### Calculated maximum gap near the Fermi level and maximum atomic spin moment of point defects in crystals that contain oxygen

We start from a table of 8 point defects in crystals that contain oxygen. For each one it gives the maximum gap near the Fermi level and maximum atomic spin moment, as calculated with B3LYP in VASP 6.6.1. The crystal structures used here had been relaxed beforehand with PBE.

\begin{tabular}{lrrrr}
\hline
crystal & crystal structure & defect & max. gap near the Fermi level (eV) & max. spin moment of an atom (μB) \\
\hline
TiO2 & C222\_1 & F-doped, cell of 36 atoms & 4.0 & 0.24 \\
MgRh2O4 & spinel & Cu-doped, cell of 56 atoms & 1.8 & 0.50 \\
ZrHfO4 & P-4m2 & Zr vacancy, cell of 23 atoms & 3.1 & 0.68 \\
SnSiO4 & Cmmm & Nb-doped, cell of 24 atoms & 2.2 & 0.77 \\
Ti3MnO8 & P6\_3mc & Sn-doped, cell of 24 atoms & 3.8 & 2.98 \\
ZrO2 & P4\_2/nmc & 25\% Ta & 4.0 & 0.71 \\
K3Ta2NbO9 & P-3m1 & Ta vacancy, cell of 29 atoms & 1.0 & 0.89 \\
Ba2LaSbO6 & R-3 & P-doped, cell of 40 atoms & 2.0 & 0.34 \\
\hline
\end{tabular}

Looking down the maximum atomic spin moment column, the largest value belongs to Sn-doped Ti3MnO8 (2.98 μB) and the smallest to F-doped TiO2 (0.24 μB). In this table, the maximum atomic spin moment and the maximum gap near the Fermi level show no clear relation.